We compute the band gaps of 12 crystals that contain gallium with PW91, using FLEUR, and collect the results in the table. A relaxation with PBEsol precedes these calculations and fixes the structures. The formula alone fixes the mean atomic mass, so the calculations do not affect it.

\begin{tabular}{lrr}
\hline
crystal & band gap (eV) & mean atomic mass (u) \\
\hline
GaAl3N4 (P3m1) & 3.372 & 25.84 \\
GaAlN2 (Pmc2\_1) & 3.048 & 31.18 \\
GaAlN2 (P3m1) & 2.884 & 31.18 \\
ScGaN2 (P-3m1) & 0.560 & 35.67 \\
ScGaN2 (P3m1) & 0.961 & 35.67 \\
ScGa2InN4 (P-42m) & 1.795 & 44.41 \\
Ga3InP4 (P-43m) & 1.220 & 55.99 \\
LiGa4Fe6 (R-3m) & 0.000 & 56.45 \\
GaInAsP (Pmm2) & 0.286 & 72.61 \\
GaCu6Pb (Pmm2) & 0.000 & 82.27 \\
Ga3Hg (P6\_3/mmc) & 0.000 & 102.44 \\
GaSn4 (Ccce) & 0.000 & 108.91 \\
\hline
\end{tabular}

Averaged over the 3 crystals that contain aluminium, the band gap comes to 3.101 eV, against 0.536 eV for the rest. Crystals with a larger band gap mostly have a lower mean atomic mass. One exception involves Ga3InP4 and ScGaN2 (P-3m1). The band gap of Ga3InP4 is larger (1.220 eV against 0.560 eV), but its mean atomic mass is higher (55.99 u against 35.67 u).